**Comparing volume per atom and net spin moment per atom across crystals of space group I4/m**

The volume per atom and net spin moment per atom shown below were not measured but calculated, with PBE in VASP, for 13 crystals of space group I4/m.

```
crystal       volume per atom (Å³)  net moment per atom (μB)
CrNi4                         10.9                      0.05
Fe8Ni4P5                      11.0                      0.55
NbV4Ni4P4                     12.3                      0.00
Sr2NiWO6                      12.6                      0.20
V5Co4As4                      13.1                      0.00
Ta5Co4P4                      13.3                      0.00
Nb5Co4P4                      13.4                      0.00
ZrRuPb2O6                     13.5                      0.20
Ta5Fe4Si4                     13.8                      0.00
Sr2RuPbO6                     14.5                      0.25
MoO2                          14.5                      0.67
Ta5Fe4Sn4                     17.9                      0.67
KBa4Fe10As10                  20.2                      0.00
```

If we compare the net spin moment per atom with the volume per atom, no clear pattern appears in these data. If we separate the crystals that contain nickel from the others, we find a mean volume per atom of 11.7 Å³ for these 4 and 14.9 Å³ for the remaining ones.